## Calculated change in volume per atom and distance to the site's neighbours of point defects in crystals that contain gallium

The table lists 9 point defects in crystals that contain gallium with their change in volume per atom and distance to the site's neighbours, all calculated with GFN1-xTB in tblite.

<table>
<tr><th>crystal</th><th>crystal structure</th><th>defect</th><th>change in volume (%)</th><th>mean distance to neighbours (Å)</th></tr>
<tr><td>AlGa2As2P</td><td>I-4m2</td><td>Hg-doped, cell of 30 atoms</td><td>1.9</td><td>2.68</td></tr>
<tr><td>AlGa5As6</td><td>Cm</td><td>6.67% Sn</td><td>1.3</td><td>2.68</td></tr>
<tr><td>Al5GaP6</td><td>C222</td><td>Se-doped, cell of 24 atoms</td><td>3.1</td><td>2.53</td></tr>
<tr><td>AlGa3O6</td><td>Cm</td><td>11.1% Sn</td><td>1.2</td><td>2.20</td></tr>
<tr><td>Al2Ga2SbP3</td><td>R3m</td><td>As-doped, cell of 32 atoms</td><td>−1.1</td><td>2.42</td></tr>
<tr><td>Al2Ga2SbAs3</td><td>Amm2</td><td>Si-doped, cell of 48 atoms</td><td>0.5</td><td>2.39</td></tr>
<tr><td>Al5GaAs2P4</td><td>Cm</td><td>25% C</td><td>−7.2</td><td>2.12</td></tr>
<tr><td>AlGa2As3</td><td>Cm</td><td>16.7% S</td><td>1.4</td><td>2.49</td></tr>
<tr><td>GaN</td><td>wurtzite</td><td>Sb-doped, +0.75% biaxial strain in the (0001) plane, cell of 36 atoms</td><td>1.2</td><td>2.25</td></tr>
</table>

As a tendency, the crystals with the larger changes in volume per atom are also those with the larger distances to the site's neighbours, with some exceptions. This does not hold for AlGa3O6 with 11.1% Sn against As-doped Al2Ga2SbP3. With 1.2 % its change in volume per atom is larger than the −1.1 % of As-doped Al2Ga2SbP3, but its distance to the site's neighbours is smaller: 2.20 Å compared with 2.42 Å.